Band gap, density and volume per atom of crystals that contain phosphorus: calculated values

This table holds calculated band gap, density and volume per atom for 14 crystals that contain phosphorus. The calculations used PBEsol+D3(BJ) and were run in SIESTA 5.4.2. I did not calculate the mean atomic mass. It comes directly from the chemical formula.

| crystal | structure | band gap (eV) | density (g/cm³) | volume per atom (Å³) | mean atomic mass (u) |
|---|---|---|---|---|---|
| Al2BP3 | Imm2 | 0.7 | 2.570 | 16.98 | 26 |
| Al3GaP4 | P-43m | 1.5 | 2.833 | 20.12 | 34 |
| Al2InP3 | Imm2 | 1.4 | 3.346 | 21.65 | 44 |
| Ca3P2O8 | R-3m | 5.5 | 3.604 | 10.99 | 24 |
| Zn2PCl | P3m1 | 0.0 | 3.861 | 21.20 | 49 |
| AlBSbP | P3m1 | 0.6 | 4.152 | 19.05 | 48 |
| Zn6P3Br2Cl | P31m | 0.0 | 4.269 | 22.06 | 57 |
| Ga3P2N | P3m1 | 0.0 | 4.643 | 17.00 | 48 |
| GaIn3P4 | R3m | 0.6 | 4.695 | 23.79 | 67 |
| MgPbP2 | I-42d | 0.5 | 4.709 | 25.87 | 73 |
| AlIn2As2P | Imm2 | 0.7 | 4.824 | 25.10 | 73 |
| Ga3As2P | P3m1 | 1.0 | 4.986 | 21.65 | 65 |
| CaCd2P2 | P-3m1 | 1.1 | 5.185 | 20.94 | 65 |
| SrCd2P2 | P-3m1 | 1.0 | 5.555 | 22.38 | 75 |

Where the volume per atom is larger, the mean atomic mass is mostly higher too. Al2InP3 does not follow this: its volume per atom is larger than that of CaCd2P2 (21.65 Å³ against 20.94 Å³), yet its mean atomic mass is lower (44 u against 65 u).

I found a further exception in Al3GaP4 and Ga3P2N. The volume per atom of Al3GaP4 is larger (20.12 Å³ versus 17.00 Å³ for Ga3P2N), but its mean atomic mass is lower than that of Ga3P2N (34 u versus 48 u). At the top of the volume per atom range is MgPbP2 with 25.87 Å³, and at the bottom is Ca3P2O8 with 10.99 Å³.

The PBEsol+D3(BJ) band gaps given here are likely smaller than measured ones, which is the usual pattern. The calculations here do not establish that each crystal can be made. A few of them exist only on paper.